Formation energy and density for crystals that contain indium

The formation energy and density below were calculated for 7 crystals that contain indium with PBEsol, using Quantum ESPRESSO. The column of mean atomic mass follows directly from each formula.

| crystal | structure | mean atomic mass (u) | formation energy (eV/atom) | density (g/cm³) |
|---|---|---|---|---|
| AlInO3 | R32 | 37.96 | -2.30 | 5.977 |
| YSc2InN4 | P4/mmm | 43.71 | -1.40 | 5.853 |
| Ga2InN3 | Cm | 49.38 | -0.37 | 6.477 |
| In2AsP | I-42d | 83.88 | -0.20 | 5.215 |
| GaIn3As3P | R3m | 83.74 | -0.19 | 5.320 |
| InNi3 | Pmmm | 72.72 | 0.00 | 9.624 |
| In4NiCu7 | P-3m1 | 80.23 | 0.02 | 9.371 |

Crystals with a higher mean atomic mass mostly have a higher formation energy as well. In2AsP and InNi3 break the pattern. The mean atomic mass of In2AsP is higher (83.88 u against 72.72 u), but its formation energy is lower (-0.20 eV/atom against 0.00 eV/atom).